Results for crystals of four elements: density, formation energy and volume per atom

The table lists density, formation energy and volume per atom for 18 crystals of four elements, calculated with PBEsol in the unnamed code.

| crystal | structure | density (g/cm³) | formation energy (eV/atom) | volume per atom (Å³) |
|---|---|---|---|---|
| ZrSiSn2O8 | P3m1 | 2.605 | -2.09 | 25.744 |
| ZrSi3Ge5Pb | Imm2 | 5.075 | 0.24 | 24.402 |
| AlGa2InAs4 | Cm | 5.022 | -0.29 | 24.010 |
| La2ZrFeS6 | Fm-3m | 5.172 | -1.49 | 19.818 |
| Si2Ge2SnC | Cm | 4.825 | 0.34 | 19.052 |
| ZrNbSi8Ge2 | Amm2 | 4.584 | -0.07 | 16.726 |
| LuAgSb4O12 | P-1 | 6.463 | -1.52 | 13.730 |
| TiNb5Co8Ag2 | P2/m | 9.209 | -0.07 | 13.519 |
| Ni3IrSiGe3 | Pm | 9.494 | -0.43 | 13.430 |
| Sr3TaNb2O9 | P-3m1 | 6.595 | -2.95 | 12.987 |
| Sr2FeTeO6 | I4/m | 5.963 | -1.99 | 12.661 |
| Ti3Al2Mo3C4 | P-3m1 | 6.114 | -0.59 | 12.074 |
| Ni6Pt2Si3Ge | Pm | 10.457 | -0.54 | 11.899 |
| TaWSi2C4 | I-4 | 8.238 | 0.30 | 11.817 |
| MnFe2Ni12Pd | R-3m | 9.310 | -0.04 | 10.895 |
| TiTa2Nb2N5 | I4/mmm | 10.756 | -1.29 | 10.276 |
| Mn4Co4CN | P4/mmm | 7.824 | 0.00 | 10.220 |
| Co3Pd2PtO6 | C2/m | 9.341 | -0.91 | 10.084 |

Sorting by the formation energy gives no clear trend in the volume per atom.